## Calculated minimum direct gaps of crystals of space group P-4m2

We calculated the minimum direct gaps of 10 crystals of space group P-4m2. The method was optB88-vdW, and the program was SIESTA 5.4.2. The results are in the table. Before these calculations, the structures were relaxed with PBEsol. The mean atomic mass came from the formula alone, not from the calculations.

| crystal | minimum direct gap (eV) | mean atomic mass (u) |
|---|---|---|
| Zr2HfGeO8 | 1.01 | 46.80 |
| Zr2HfSiO8 | 1.80 | 43.08 |
| ZrHf2SiO8 | 1.92 | 50.36 |
| Zr3TiO8 | 2.35 | 37.46 |
| Zr2HfTiO8 | 2.36 | 44.73 |
| ZrHf2TiO8 | 2.38 | 52.01 |
| Hf3SnO8 | 2.56 | 65.18 |
| Zr3HfO8 | 4.13 | 48.35 |
| ZrHfO4 | 4.30 | 55.62 |
| ZrHf3O8 | 4.33 | 62.89 |

ZrHf3O8 had the largest minimum direct gap in the table, 4.33 eV. Zr2HfGeO8 had the smallest, 1.01 eV. Mean atomic mass and minimum direct gap tended to rise together. A higher mean atomic mass usually came with a larger minimum direct gap. The tendency failed for Zr2HfGeO8 and Zr3TiO8. Zr2HfGeO8 had a higher mean atomic mass (46.80 u against 37.46 u). But its minimum direct gap of 1.01 eV was smaller than the 2.35 eV of Zr3TiO8.

These calculations did not show whether every crystal here can be made. Some exist only on paper.